### Minimum optical phonon frequency, density and elastic constant C33 of crystals of three elements

The minimum optical phonon frequency, density and elastic constant C33 given here for 7 crystals of three elements are calculated values (PET-OMat-S, UPET 0.3.1).

```
crystal            min. optical phonon at Γ (cm⁻¹)  density (g/cm³)  C33 (GPa)
Al3P2N (P3m1)                                 90.2            2.526     213.05
VSn3S8 (R-3m)                                 45.0            3.929      85.58
BaCrSb2 (I4/mmm)                            -102.4            5.762      40.77
LiRu3Si2 (P6/mmm)                           -113.1            6.439     284.99
Al2Cu5Ag (R-3m)                               61.1            7.529     218.52
CdPb2Te3 (P-3m1)                              16.1            7.587      53.53
In4NiPd (P4/mmm)                              77.3            8.092     106.73
```

Among the listed crystals, the density is highest for In4NiPd (8.092 g/cm³) and lowest for Al3P2N (2.526 g/cm³). In this set of crystals, the minimum optical phonon frequency does not follow the density in any clear way. In this table, a negative frequency represents an imaginary frequency, which shows that the structure is not stable in this configuration.